Density of states near the Fermi level and volume per atom across crystals that contain carbon

This data set contains 11 crystals that contain carbon. For each, CP2K 2026.2 with PBE provides the calculated density of states near the Fermi level and volume per atom.

| crystal | DOS within 0.2 eV of the Fermi level (states/eV per atom) | volume per atom (Å³) |
|---|---|---|
| MgAlNi6C2 (P4/mmm) | 0.6 | 11.0 |
| Ga2CO (R-3m) | 0.1 | 10.7 |
| NbC2 (P6/mmm) | 0.5 | 9.2 |
| CrW2B2C (Amm2) | 0.5 | 10.2 |
| Nb2WCN2 (P-6m2) | 0.3 | 10.9 |
| Al4SnC2 (R3m) | 0.2 | 15.8 |
| Mo4BP2C (P-3m1) | 0.7 | 12.9 |
| SiC (WC type) | 0.3 | 9.1 |
| Hf2VCN2 (P3m1) | 0.4 | 10.9 |
| ZrHf3C2N2 (C2/m) | 0.2 | 12.2 |
| TiTaC (R3m) | 0.7 | 13.6 |

We see no clear link between the volume per atom and the density of states near the Fermi level across this table. Nearly equal volumes per atom (11.0 Å³ for MgAlNi6C2, 10.9 Å³ for Nb2WCN2) go with clearly different densities of states near the Fermi level (0.6 states/eV per atom and 0.3 states/eV per atom).